This table contains calculated values of the formation energies for 19 crystals of space group C2/m. The calculations were made with PBE in VASP 6.6.1. Values of the mean atomic mass derive from the formula rather than from the calculations.

```
crystal	formation energy (eV/atom)	mean atomic mass (u)
Li3Ti2SbO6	-2.10	27.86
AlGaO3	-2.41	28.94
YSc4N5	-1.84	33.88
LaLuSc2Al4O12	-3.21	35.19
Ti2NbN3	-1.50	38.44
Ca4TaPS8	-1.26	44.91
Fe4NiPtB6	-0.25	45.17
Sr4NbSbO8	-2.50	49.51
ZrBe	0.02	50.12
Y9ScIn2N12	-1.39	51.78
HfTiN2	-1.73	63.59
MgZnGeSe4	-0.46	68.31
Ba5Al8Fe	-0.13	68.45
In9Co2Ni11	-0.06	81.68
Ge2SnSe3	-0.28	83.48
LaFe2Ir2As12	-0.47	90.24
CaHfRu4Ge4	-0.41	91.34
AlIn6	0.06	102.27
Tm2CoGe2	-0.75	108.41
```

The formation energy ranges from -3.21 eV/atom for LaLuSc2Al4O12 to 0.06 eV/atom for AlIn6. Where the formation energy is higher, the mean atomic mass is usually higher too. ZrBe does not follow this tendency. Compared with Tm2CoGe2, it has the higher formation energy (0.02 eV/atom against -0.75 eV/atom), but the lower mean atomic mass (50.12 u against 108.41 u).